The table below lists the density of states near the Fermi level and degree of spin polarisation near the Fermi level of 12 crystals that contain cobalt, all calculated with LDA in SIESTA. The crystal structures were relaxed beforehand with PBE.

| crystal | structure | DOS within 0.2 eV of the Fermi level (states/eV per atom) | degree of spin polarisation (%) |
|---|---|---|---|
| Co2Cu4PtRu | P4mm | 0.8 | 18.4 |
| MnFe2CoNi2 | P2/m | 0.9 | 45.6 |
| Co2Pd | CdI2 type | 0.9 | 61.9 |
| Fe2CoNi | Cm | 1.0 | 57.0 |
| CdCo3O4 | P-4m2 | 1.1 | 66.3 |
| Fe2Co2Au3 | I4mm | 1.1 | 69.7 |
| Fe2CoNi2Pt5 | P4mm | 1.1 | 42.6 |
| CoNiPt2 | Pmmm | 1.2 | 52.6 |
| CoCu2Pt | Cmmm | 1.2 | 71.1 |
| MnFeCo3Ni3 | P4mm | 1.3 | 9.9 |
| Co3Ni2Pd2 | R3m | 1.4 | 72.0 |
| HfCoSi | half-Heusler | 1.7 | 12.1 |

The table shows no clear relationship between the degree of spin polarisation near the Fermi level and the density of states near the Fermi level. The degree of spin polarisation near the Fermi level is highest for Co3Ni2Pd2 and lowest for MnFeCo3Ni3, at 72.0 % and 9.9 % respectively.